Table of density of states near the Fermi level and work function for films with (111) faces

We calculated the density of states near the Fermi level and work function of 11 films with (111) faces with PBE. The calculations were run in GPAW, and the results are collected in the table below. The crystal structures were relaxed beforehand with PBEsol, a different method from the one used for the values here.

| crystal | crystal structure | film | DOS within 0.2 eV of the Fermi level (states/eV per atom) | work function (eV) |
|---|---|---|---|---|
| W(111) | bcc | 5.5 Å | 0.8 | 4.19 |
| Au(111) | bcc | 17.8 Å | 0.3 | 4.58 |
| Fe(111) | bcc | 10.5 Å | 1.2 | 4.03 |
| Mo(111) | bcc | 6.3 Å | 1.1 | 3.92 |
| HfAl3(111) | Cu3Au type | 7.0 Å | 0.5 | 4.45 |
| Ga2Au(111) | antifluorite | 3.5 Å | 0.4 | 4.20 |
| Pd(111) | fcc | 11.2 Å | 2.2 | 5.22 |
| NiSi2(111) | fluorite | 9.3 Å | 0.3 | 4.50 |
| Co(111) | fcc | 12.0 Å | 0.9 | 5.06 |
| Sc5Ga6In9(111) | – | 13 Å, Ga at the surface | 0.5 | 3.99 |
| CoSi2(111) | fluorite | 18.4 Å | 0.5 | 5.09 |

No clear connection between the density of states near the Fermi level and the work function can be seen in these data. The largest work function in the table belongs to Pd(111) (5.22 eV). The smallest work function belongs to Mo(111) (3.92 eV).